## Formation energy, mean nearest-neighbour distance and band gap of crystals that contain zinc

Listed below are 12 crystals that contain zinc, each with its formation energy, mean nearest-neighbour distance and band gap, all calculated with PBE as implemented in VASP.

<table>
<tr><th>crystal</th><th>structure</th><th>formation energy (eV/atom)</th><th>mean nearest-neighbour distance (Å)</th><th>band gap (eV)</th></tr>
<tr><td>SrZnPdPb2</td><td>I-4m2</td><td>-0.309</td><td>2.964</td><td>0.000</td></tr>
<tr><td>SrZn2Sb2</td><td>P-3m1</td><td>-0.481</td><td>2.860</td><td>0.000</td></tr>
<tr><td>Zn3Ag</td><td>P-6m2</td><td>-0.028</td><td>2.739</td><td>0.000</td></tr>
<tr><td>TiZn</td><td>CsCl type</td><td>-0.189</td><td>2.725</td><td>0.000</td></tr>
<tr><td>Li2ZnAl</td><td>Heusler</td><td>-0.130</td><td>2.692</td><td>0.000</td></tr>
<tr><td>TiZn2Pd</td><td>Heusler</td><td>-0.362</td><td>2.678</td><td>0.000</td></tr>
<tr><td>ZnAl13Co2</td><td>Amm2</td><td>-0.032</td><td>2.579</td><td>0.000</td></tr>
<tr><td>Mg2ZnCdS4</td><td>Cm</td><td>-1.057</td><td>2.424</td><td>2.235</td></tr>
<tr><td>ZnCo3Si5</td><td>P3m1</td><td>-0.344</td><td>2.314</td><td>0.000</td></tr>
<tr><td>ZnBeS2</td><td>P-4m2</td><td>-0.896</td><td>2.194</td><td>3.179</td></tr>
<tr><td>Zn2Cd3GeO6</td><td>P3m1</td><td>-1.087</td><td>2.061</td><td>0.000</td></tr>
<tr><td>MgZn3F8</td><td>Immm</td><td>-2.608</td><td>2.036</td><td>3.976</td></tr>
</table>

At the extremes of the table are Zn3Ag, whose formation energy of -0.028 eV/atom is the highest formation energy listed, and MgZn3F8, whose formation energy of -2.608 eV/atom is the lowest formation energy. The formation energy and the band gap move in opposite directions in most cases, though not in every pair of crystals. ZnBeS2 departs from this trend. Its formation energy is higher than that of Zn2Cd3GeO6 (-0.896 eV/atom against -1.087 eV/atom), yet its band gap is larger (3.179 eV against 0.000 eV).